Using VASP 6.6.1 with PBEsol, we computed work function, density of states near the Fermi level and surface energy for 10 films with (001) faces. The values follow.

| crystal | crystal structure | film | work function (eV) | DOS within 0.2 eV of the Fermi level (states/eV per atom) | surface energy (J/m²) |
|---|---|---|---|---|---|
| CrGeTe2(001) | Pnnm | 6.1 Å | 4.5 | 0.496 | 0.595 |
| PdF2(001) | rutile | 8.7 Å | 5.5 | 0.805 | 0.600 |
| Ti4ZnAs4Se(001) | I4/mmm | 5.1 Å | 4.3 | 1.064 | 0.711 |
| Y5Ru2(001) | C2/c | 10.7 Å | 3.3 | 0.797 | 1.395 |
| ZrC(001) | rock salt | 18.7 Å | 4.1 | 0.121 | 1.794 |
| Nb2W(001) | Fmmm | 6.9 Å | 4.6 | 0.976 | 2.465 |
| MnCoSi(001) | Pnma | 13.6 Å | 4.3 | 0.839 | 2.684 |
| Co(001) | Fd-3m | 5.9 Å | 4.4 | 1.225 | 2.756 |
| Ti2Cu(001) | I4/mmm | 5.3 Å | 4.1 | 2.597 | 2.760 |
| Ru(001) | fcc | 5.6 Å | 5.0 | 1.682 | 3.527 |

The largest work function belongs to PdF2(001) (5.5 eV), the smallest to Y5Ru2(001) (3.3 eV). The work function and the density of states near the Fermi level show no clear relation in this table.